For 17 films with (100) faces, the mean nearest-neighbour distance and maximum atomic spin moment given below were obtained from PBE calculations performed in VASP.

```json
[
  {"crystal": "CaTiBePb2(100)", "crystal structure": "P4/nmm", "film": "9.0 Å", "mean nearest-neighbour distance (Å)": 2.67, "max. spin moment of an atom (μB)": 0.00},
  {"crystal": "Ti5Al9Ag6(100)", "crystal structure": "–", "film": "10 Å, Ag at the surface", "mean nearest-neighbour distance (Å)": 2.73, "max. spin moment of an atom (μB)": 0.72},
  {"crystal": "Ti5Co2Cu3(100)", "crystal structure": "–", "film": "8 Å, Co at the surface", "mean nearest-neighbour distance (Å)": 2.48, "max. spin moment of an atom (μB)": 0.85},
  {"crystal": "Ni4Pt3(100)", "crystal structure": "C2/m", "film": "5.3 Å", "mean nearest-neighbour distance (Å)": 2.51, "max. spin moment of an atom (μB)": 0.87},
  {"crystal": "NiCuAuPt3(100)", "crystal structure": "–", "film": "9 Å, Ni at the surface", "mean nearest-neighbour distance (Å)": 2.56, "max. spin moment of an atom (μB)": 0.89},
  {"crystal": "AlCo(100)", "crystal structure": "Pmmn", "film": "6.7 Å", "mean nearest-neighbour distance (Å)": 2.44, "max. spin moment of an atom (μB)": 1.26},
  {"crystal": "VO2(100)", "crystal structure": "P4_2/mnm", "film": "11.5 Å", "mean nearest-neighbour distance (Å)": 1.86, "max. spin moment of an atom (μB)": 1.30},
  {"crystal": "YFe2B2(100)", "crystal structure": "I4/mmm", "film": "7.2 Å", "mean nearest-neighbour distance (Å)": 2.08, "max. spin moment of an atom (μB)": 1.55},
  {"crystal": "NbVO4(100)", "crystal structure": "Imm2", "film": "4.0 Å", "mean nearest-neighbour distance (Å)": 1.84, "max. spin moment of an atom (μB)": 1.59},
  {"crystal": "Co2Cu(100)", "crystal structure": "C2/m", "film": "9.0 Å", "mean nearest-neighbour distance (Å)": 2.43, "max. spin moment of an atom (μB)": 1.75},
  {"crystal": "CoNiPd(100)", "crystal structure": "I4mm", "film": "3.9 Å", "mean nearest-neighbour distance (Å)": 2.41, "max. spin moment of an atom (μB)": 1.99},
  {"crystal": "CoNiPt(100)", "crystal structure": "Imm2", "film": "6.6 Å", "mean nearest-neighbour distance (Å)": 2.48, "max. spin moment of an atom (μB)": 2.04},
  {"crystal": "CrO2(100)", "crystal structure": "P4_2/mnm", "film": "8.9 Å", "mean nearest-neighbour distance (Å)": 1.84, "max. spin moment of an atom (μB)": 2.25},
  {"crystal": "CrTeC(100)", "crystal structure": "Pmn2_1", "film": "6.8 Å", "mean nearest-neighbour distance (Å)": 1.99, "max. spin moment of an atom (μB)": 2.25},
  {"crystal": "FeCoNi(100)", "crystal structure": "I4mm", "film": "5.0 Å", "mean nearest-neighbour distance (Å)": 2.38, "max. spin moment of an atom (μB)": 2.87},
  {"crystal": "FeNi3(100)", "crystal structure": "I4/mmm", "film": "7.1 Å", "mean nearest-neighbour distance (Å)": 2.45, "max. spin moment of an atom (μB)": 3.04},
  {"crystal": "BaFe2P2O8(100)", "crystal structure": "P-1", "film": "4.0 Å", "mean nearest-neighbour distance (Å)": 1.70, "max. spin moment of an atom (μB)": 3.48}
]
```

- Among the entries, the largest maximum atomic spin moment belongs to BaFe2P2O8(100), at 3.48 μB, and the smallest to CaTiBePb2(100), at 0.00 μB.
- Across the table, mean nearest-neighbour distance and maximum atomic spin moment tend to run in opposite directions: crystals with a larger mean nearest-neighbour distance mostly have a smaller maximum atomic spin moment.
- FeNi3(100) and VO2(100) depart from this tendency. FeNi3(100) has the larger mean nearest-neighbour distance (2.45 Å against 1.86 Å), yet its maximum atomic spin moment (3.04 μB) is larger than that of VO2(100) (1.30 μB).
- Another exception is found in FeCoNi(100) relative to NbVO4(100): the mean nearest-neighbour distance is larger for FeCoNi(100) (2.38 Å versus 1.84 Å), whereas the maximum atomic spin moment is larger for FeCoNi(100) (2.87 μB versus 1.59 μB).
- With almost equal mean nearest-neighbour distance, 2.48 Å for Ti5Co2Cu3(100) and 2.45 Å for FeNi3(100), the two crystals still differ markedly in maximum atomic spin moment, at 0.85 μB and 3.04 μB.
- A mean maximum atomic spin moment of 0.52 μB is found for the 3 crystals that contain titanium, against 1.94 μB for the rest.